Distance to the site's neighbours and change in volume per atom of point defects in crystals that contain chlorine

This section reports calculated distance to the site's neighbours and change in volume per atom for 17 point defects in crystals that contain chlorine. All values come from PET-OMat-S+D3(BJ) calculations carried out in UPET.

| crystal | crystal structure | defect | mean distance to neighbours (Å) | change in volume (%) |
|---|---|---|---|---|
| CaLi6Cl8 | Fm-3m | Pb-doped, cell of 30 atoms | 3.034 | 12.5 |
| BaCl2 | Pnma | 6.25% Te | 3.643 | 3.2 |
| CuHClF | R3m | Pb-doped, −1% biaxial strain in the (0001) plane, cell of 32 atoms | 2.648 | 2.9 |
| Al2Se2BrCl | Pmm2 | 12.5% Sb, −1.2% biaxial strain in the (001) plane | 2.689 | 1.9 |
| Cs2AgSbCl6 | Fm-3m | Te-doped, cell of 30 atoms | 2.755 | 1.5 |
| BeCl2 | Ibam | Br-doped, cell of 30 atoms | 2.183 | 1.3 |
| MgCl2 | CdI2 type | Ag-doped, cell of 27 atoms | 2.618 | 1.1 |
| NbCl4 | C2/m | Te-doped, cell of 30 atoms | 2.693 | 1.0 |
| CuAg3Cl4 | P-43m | Zn-doped, cell of 32 atoms | 2.297 | 0.9 |
| NaBiCl2F2 | P4mm | Se-doped, cell of 24 atoms | 3.142 | 0.8 |
| Rb2AgMoCl6 | Fm-3m | Se-doped, cell of 30 atoms | 2.485 | 0.4 |
| RbCl | Cmmm | 6.25% Ba, −1.2% biaxial strain in the (110) plane | 3.230 | -0.4 |
| Ag3Br2Cl | P-3m1 | Zn-doped, cell of 24 atoms | 2.616 | -1.2 |
| CuBiSCl2 | Cmcm | 16.7% Zr | 2.664 | -1.4 |
| Bi2BrClO2 | P4mm | Hf-doped, cell of 24 atoms | 2.086 | -1.7 |
| BiTeCl | P6_3mc | S-doped, cell of 24 atoms | 2.829 | -1.8 |
| SrSnNCl | R3m | 25% Tl | 2.900 | -2.3 |

No clear relationship between the change in volume per atom and the distance to the site's neighbours emerges from this table. The distance to the site's neighbours ranges from 2.086 Å for Hf-doped Bi2BrClO2 up to 3.643 Å for BaCl2 with 6.25% Te.